Calculated values of volume per atom and density are reported here for 8 crystals of space group R-3c. They were obtained with VASP at the PBE level. The mean atomic mass requires no calculation, being determined by the composition of each crystal.

| crystal | volume per atom (Å³) | density (g/cm³) | mean atomic mass (u) |
|---|---|---|---|
| Sn3O2 | 19.3 | 6.7 | 77.63 |
| Rh | 14.5 | 11.8 | 102.91 |
| Be2S3 | 14.1 | 2.7 | 22.84 |
| Zr3Cl2 | 20.0 | 5.7 | 68.91 |
| Be2B3 | 7.2 | 2.3 | 10.09 |
| Na3Sb2 | 30.7 | 3.4 | 62.50 |
| Si3C2 | 11.1 | 3.2 | 21.66 |
| Ga3N2 | 16.4 | 4.8 | 47.44 |

The volume per atom ranges from 7.2 Å³ for Be2B3 to 30.7 Å³ for Na3Sb2. Crystals with a higher mean atomic mass generally also have a larger volume per atom, although the trend is not without exceptions. The trend does not hold for Rh and Na3Sb2. The mean atomic mass is higher for Rh (102.91 u) than for Na3Sb2 (62.50 u), but the volume per atom of Rh, 14.5 Å³, is smaller than the 30.7 Å³ of Na3Sb2.